Calculated mean nearest-neighbour distance and work function of films with (010) faces

The following table holds the mean nearest-neighbour distance and work function of 16 films with (010) faces. All values come from calculations with PBE in the unnamed code.

```
crystal,crystal structure,film,mean nearest-neighbour distance (Å),work function (eV)
ZrWSi2(010),–,"10 Å, Zr at the surface",2.5225,3.484
GdScSi2(010),Amm2,12.5 Å,2.6505,3.596
Sc2Nb2AgAu(010),Cm,4.5 Å,2.8006,3.605
ZrTa3C4(010),P2_1/m,8.0 Å,2.1564,3.716
Mg2PdPt(010),C2/m,9.0 Å,2.6703,3.818
AuPtSn8(010),C222,5.9 Å,2.8064,4.051
Ni2PdIrSi4(010),–,"12 Å, Pd at the surface",2.3478,4.238
CuAuSn2(010),–,"11 Å, Sn at the surface",2.6777,4.423
TiVSi4(010),Amm2,8.7 Å,2.4625,4.434
Si2Ge3Sn2C(010),Cm,3.9 Å,2.2350,4.511
TaWMo2(010),Cmm2,4.6 Å,2.5855,4.537
Nb2AsP(010),Imm2,6.9 Å,2.5146,4.600
TiMo(010),Cmmm,7.0 Å,2.6791,4.657
Ni3Te2(010),P2_1/m,7.6 Å,2.4533,4.668
NbWMo2(010),Cmm2,6.8 Å,2.7156,4.685
NiPtSiGe(010),Pmc2_1,6.0 Å,2.3437,4.744
```

In this table the work function and the mean nearest-neighbour distance show no clear relation. The mean nearest-neighbour distance is largest for AuPtSn8(010), at 2.8064 Å, and smallest for ZrTa3C4(010), at 2.1564 Å.